# Computed minimum direct gap, formation energy and mean nearest-neighbour distance of crystals of space group R3m

The table lists the minimum direct gap, formation energy and mean nearest-neighbour distance of 13 crystals of space group R3m, calculated with PBEsol in VASP. No calculation is needed for the mean atomic mass, which is fixed by the formula.

```json
[
  {"crystal": "Al4InSb5", "minimum direct gap (eV)": 0.831, "mean atomic mass (u)": 83.15, "formation energy (eV/atom)": -0.0940, "mean nearest-neighbour distance (Å)": 2.68},
  {"crystal": "AlGa3Sb4", "minimum direct gap (eV)": 0.169, "mean atomic mass (u)": 90.40, "formation energy (eV/atom)": -0.1177, "mean nearest-neighbour distance (Å)": 2.65},
  {"crystal": "CsS3I", "minimum direct gap (eV)": 1.444, "mean atomic mass (u)": 71.20, "formation energy (eV/atom)": -0.3546, "mean nearest-neighbour distance (Å)": 2.61},
  {"crystal": "Al7As6P", "minimum direct gap (eV)": 1.931, "mean atomic mass (u)": 47.81, "formation energy (eV/atom)": -0.4503, "mean nearest-neighbour distance (Å)": 2.44},
  {"crystal": "CuAsSe2", "minimum direct gap (eV)": 0.682, "mean atomic mass (u)": 74.10, "formation energy (eV/atom)": 0.0074, "mean nearest-neighbour distance (Å)": 2.40},
  {"crystal": "Zn3PbS4", "minimum direct gap (eV)": 1.193, "mean atomic mass (u)": 66.45, "formation energy (eV/atom)": -0.6380, "mean nearest-neighbour distance (Å)": 2.38},
  {"crystal": "MgZn2S3", "minimum direct gap (eV)": 2.310, "mean atomic mass (u)": 41.87, "formation energy (eV/atom)": -0.9992, "mean nearest-neighbour distance (Å)": 2.34},
  {"crystal": "Be3HgSe2S2", "minimum direct gap (eV)": 0.444, "mean atomic mass (u)": 56.21, "formation energy (eV/atom)": -0.6486, "mean nearest-neighbour distance (Å)": 2.19},
  {"crystal": "CaSn2PbO6", "minimum direct gap (eV)": 1.308, "mean atomic mass (u)": 58.07, "formation energy (eV/atom)": -1.8469, "mean nearest-neighbour distance (Å)": 2.10},
  {"crystal": "TiGe2SnO6", "minimum direct gap (eV)": 1.962, "mean atomic mass (u)": 40.78, "formation energy (eV/atom)": -1.8691, "mean nearest-neighbour distance (Å)": 1.96},
  {"crystal": "Al2Ga3N5", "minimum direct gap (eV)": 2.303, "mean atomic mass (u)": 33.32, "formation energy (eV/atom)": -0.9667, "mean nearest-neighbour distance (Å)": 1.92},
  {"crystal": "ZrSi2N4", "minimum direct gap (eV)": 2.156, "mean atomic mass (u)": 29.06, "formation energy (eV/atom)": -1.0610, "mean nearest-neighbour distance (Å)": 1.86},
  {"crystal": "YGe3H3O6", "minimum direct gap (eV)": 2.095, "mean atomic mass (u)": 31.22, "formation energy (eV/atom)": -1.4646, "mean nearest-neighbour distance (Å)": 1.42}
]
```

Crystals with a larger mean nearest-neighbour distance tend to have a higher formation energy as well, though not without exception. The tendency does not hold for AlGa3Sb4 and CuAsSe2. Although AlGa3Sb4 has a larger mean nearest-neighbour distance (2.65 Å against 2.40 Å), its formation energy is lower (-0.1177 eV/atom against 0.0074 eV/atom). At 0.0074 eV/atom, the formation energy of CuAsSe2 is the highest in the set. The formation energy of TiGe2SnO6, -1.8691 eV/atom, is the lowest.